**Table of band gaps for crystals of space group Cm**

Calculated band gaps of 10 crystals of space group Cm (LDA, SIESTA). Geometries come from a prior relaxation with PBE. The mean atomic mass column comes from the formula alone.

| crystal | band gap (eV) | mean atomic mass (u) |
|---|---|---|
| Sc3NiBC3 | 0.00 | 30 |
| Al5GaAs2P4 | 0.00 | 40 |
| Y2TaNO8 | 0.44 | 42 |
| Y2TaPO8 | 2.55 | 43 |
| Y2TaAsO8 | 2.25 | 47 |
| Ga3InN4 | 0.93 | 48 |
| Y2TaSbO8 | 2.92 | 51 |
| GaInN2 | 0.41 | 53 |
| MgGe2PbN4 | 1.16 | 54 |
| TaWMoP3 | 0.00 | 92 |

Across the table, mean atomic mass and band gap vary without a clear relation.